**Exercise on crystals of space group Immm: mean nearest-neighbour distance and effective electron mass**

Using the unnamed code at the r2SCAN level, we computed the mean nearest-neighbour distance and effective electron mass of 16 crystals of space group Immm. The table collects these results.

```
crystal    mean nearest-neighbour distance (Å)  electron mass (mₑ)
YGa2N3                                    2.12                0.14
Lu2TaN3O                                  2.03                0.24
SrZn2O3                                   2.10                0.30
Sc4GaN5                                   2.20                0.32
Mg2SnSe3                                  2.76                0.34
YSc2In2N5                                 2.28                0.37
Mg2VO3                                    2.09                0.39
Y2Se3                                     2.85                0.44
Sc2InN3                                   2.24                0.45
CaMg3C8                                   1.59                0.46
MgZn3F8                                   2.00                0.48
Mg3ZnF8                                   1.99                0.54
Ba3SrO8                                   1.88                0.60
BaSr3O8                                   1.86                0.61
Sc2TeS2                                   2.64                0.72
Zr4HfO10                                  2.20                0.90
```

Of the crystals in the table, Y2Se3 has the largest mean nearest-neighbour distance, 2.85 Å, and CaMg3C8 has the smallest, 1.59 Å. In this table the mean nearest-neighbour distance and the effective electron mass show no clear relation to each other. Sc2InN3 (2.24 Å) and Zr4HfO10 (2.20 Å) are close in mean nearest-neighbour distance, yet they stand well apart in effective electron mass, at 0.45 mₑ and 0.90 mₑ.